Calculated elastic constant C13, density and Debye temperature for crystals that contain copper

Below are elastic constant C13, density and Debye temperature of 10 crystals that contain copper. All values were calculated with LDA using GPAW.

```
crystal           C13 (GPa)  density (g/cm³)  elastic Debye temperature (K)
NaCuSe (P4/nmm)        35.5              5.2                            276
CuAgSn (I4/mmm)        89.2              9.3                            202
NiCu2Hg (P4/mmm)      145.6             12.6                            316
InCuO2 (R-3m)         123.0              6.6                            344
LaCu2 (P6/mmm)         64.3              7.7                            205
Al2CuRh (P4/mmm)      151.9              7.2                            460
Al2NiCu (P4/mmm)      143.6              6.2                            502
CuBTe2 (I-42d)         65.7              6.7                            328
CuIr (WC type)        176.2             16.7                            354
NiCu2Ag (P4/mmm)      169.8             10.2                            349
```

The elastic constant C13 ranges from 35.5 GPa for NaCuSe to 176.2 GPa for CuIr. As a rule, the entries with higher elastic constants C13 also show higher Debye temperatures. Compare NiCu2Ag with Al2NiCu: elastic constant C13 169.8 GPa and 143.6 GPa, Debye temperature 349 K and 502 K. Here the higher elastic constant C13 comes with the lower Debye temperature. Similar elastic constant C13 does not mean similar Debye temperature: NiCu2Hg and Al2NiCu have 145.6 GPa and 143.6 GPa, yet 316 K and 502 K. For the remaining entries the mean elastic constant C13 is 100.8 GPa, against 153.0 GPa for the 3 that contain nickel.